The table below collects the mean nearest-neighbour distance and formation energy of 9 crystals that contain iron, all of which were calculated at the PBEsol level with VASP 6.6.1.

| crystal | mean nearest-neighbour distance (Å) | formation energy (eV/atom) |
|---|---|---|
| Mn3Fe3Sn2 (P-6m2) | 2.4941 | 0.0550 |
| Fe2CoPd (P-6m2) | 2.4933 | 0.1221 |
| Mn3Fe3Ge2 (P-6m2) | 2.4719 | -0.1140 |
| TlFeNiS2 (I-4m2) | 2.4191 | -0.4122 |
| Fe4Co2SiGe (Pmn2_1) | 2.3933 | -0.3145 |
| FeRuSi4 (P4/mmm) | 2.3538 | -0.4576 |
| Cr3FeS8 (R-3) | 2.2675 | -0.5804 |
| FeHSe2 (P2_1/m) | 2.0482 | -0.0993 |
| Fe2PO5 (I4_1/amd) | 1.7297 | -1.7289 |

Taken together, the entries show the formation energy growing with the mean nearest-neighbour distance in most cases, so that a larger mean nearest-neighbour distance mostly goes with a higher formation energy. One pair that goes against it is TlFeNiS2 and FeHSe2. Although TlFeNiS2 has the larger mean nearest-neighbour distance, 2.4191 Å compared with 2.0482 Å, its formation energy of -0.4122 eV/atom is lower than the -0.0993 eV/atom of FeHSe2. The mean nearest-neighbour distance spans the range from 1.7297 Å for Fe2PO5 to 2.4941 Å for Mn3Fe3Sn2.